Calculated entropy at 298 K, formation energy and density for crystals that contain vanadium

The table lists entropy at 298 K, formation energy and density for 15 crystals that contain vanadium, calculated with r2SCAN in VASP.

```
crystal,structure,entropy at 298 K (J/(K·mol of atoms)),formation energy (eV/atom),density (g/cm³)
ScVO4,Cmcm,17.38,-3.16,3.4
VAlO4,Cmcm,13.55,-2.88,3.6
VGaO4,Cmcm,16.40,-2.36,4.4
VAl,Cmmm,22.17,-0.29,4.6
VInO4,Cmcm,19.03,-2.31,4.7
V2Al,I4/mmm,23.82,-0.23,5.1
V2Ga,I4/mmm,26.87,-0.25,6.9
VGa,P4/mmm,28.59,-0.25,7.3
V3Mo,Fm-3m,28.35,-0.07,7.5
V2In,I4/mmm,29.48,-0.01,7.5
V2Sn,I4/mmm,28.37,-0.09,7.8
VMo,Cmmm,26.51,-0.11,8.4
VMo,CsCl type,26.55,-0.13,8.5
VMo3,Fm-3m,26.45,-0.11,9.3
VPt,Pmma,32.88,-0.60,14.5
```

Of all entries, VPt reaches the highest entropy at 298 K (32.88 J/(K·mol of atoms)), while VAlO4 has the lowest (13.55 J/(K·mol of atoms)). Where the density is higher, the entropy at 298 K is usually higher too. Counterexample: VMo3, density 9.3 g/cm³, entropy at 298 K 26.45 J/(K·mol of atoms), against VGa, density 7.3 g/cm³, entropy at 298 K 28.59 J/(K·mol of atoms). The density is higher for VMo3, the entropy at 298 K lower. Mean entropy at 298 K: 16.59 J/(K·mol of atoms) for the 4 entries that contain oxygen, 27.28 J/(K·mol of atoms) for the rest.